### Calculated volume per atom, density, band gap and formation energy for crystals that contain oxygen

The table below lists the volume per atom, density, band gap and formation energy of 11 crystals that contain oxygen, calculated with PBEsol in the unnamed code.

| crystal | structure | volume per atom (Å³) | density (g/cm³) | band gap (eV) | formation energy (eV/atom) |
|---|---|---|---|---|---|
| LaAlO3 | R-3c | 10.8 | 6.580 | 3.939 | -3.4021 |
| CaTiO3 | I4/mcm | 11.1 | 4.085 | 2.375 | -3.2357 |
| Hf3SnO8 | Cmmm | 10.8 | 10.053 | 2.054 | -2.9858 |
| La2ZrPbO6 | R32 | 17.0 | 6.552 | 1.779 | -2.6792 |
| Ca2Ti2S3O3 | Fmm2 | 15.6 | 3.412 | 0.438 | -2.3804 |
| SnSiO4 | F-43m | 22.4 | 2.608 | 2.962 | -2.0081 |
| GaHO2 | Pnma | 8.2 | 5.230 | 3.589 | -1.6598 |
| SiPbO4 | F-43m | 24.2 | 3.420 | 0.995 | -1.5065 |
| Ca3InO | Pm-3m | 22.4 | 3.720 | 0.000 | -1.4678 |
| Cu2O | Cmcm | 12.8 | 6.196 | 0.498 | -0.2860 |
| Cu2O | P4_32_12 | 12.4 | 6.369 | 0.000 | -0.2310 |

Crystals with a larger band gap tend to have a lower formation energy, although the relation is not strict. A counterexample is provided by GaHO2 and Hf3SnO8. The former has the larger band gap, 3.589 eV as opposed to 2.054 eV, but the higher formation energy, -1.6598 eV/atom as opposed to -2.9858 eV/atom. The formation energy ranges from -3.4021 eV/atom for LaAlO3 to -0.2310 eV/atom for Cu2O (P4_32_12).